### Table of formation energy and density of states near the Fermi level for crystals that contain iridium

This table reports calculated formation energy and density of states near the Fermi level for 13 crystals that contain iridium. The calculations were made with PBEsol in VASP.

```
crystal       structure  formation energy (eV/atom)  DOS within 0.2 eV of the Fermi level (states/eV per atom)
IrSi        zinc blende                      -0.093                                                       0.38
Pt3IrSi3Ge           Pm                      -0.691                                                       0.24
Nb3IrSi4             Pm                      -0.519                                                       0.54
IrMoGe           P4/nmm                      -0.066                                                       0.84
NiIr3Si3Ge           Pm                      -0.614                                                       0.26
Cu5IrWMo           Amm2                       0.237                                                       0.62
AlCu2Ir             R3m                      -0.233                                                       0.45
NbIr3          P6_3/mmc                      -0.640                                                       0.35
CuIr               C2/m                       0.483                                                       1.28
Ir2W               Cmcm                      -0.308                                                       0.58
Ta7Ir              Pm-3                      -0.224                                                       0.85
Al4NiIr2Ru         R-3m                      -0.830                                                       0.46
PdIr3Si3Ge           Pm                      -0.650                                                       0.24
```

CuIr has the highest formation energy in the table, at 0.483 eV/atom, while Al4NiIr2Ru has the lowest, at -0.830 eV/atom. Crystals with a higher density of states near the Fermi level mostly have a higher formation energy as well.

Compared with NiIr3Si3Ge, Al4NiIr2Ru has a higher density of states near the Fermi level, 0.46 states/eV per atom against 0.26 states/eV per atom. Its formation energy, however, is lower: -0.830 eV/atom for Al4NiIr2Ru and -0.614 eV/atom for NiIr3Si3Ge. The mean formation energy is 0.162 eV/atom for the 3 crystals that contain copper and -0.464 eV/atom for the others.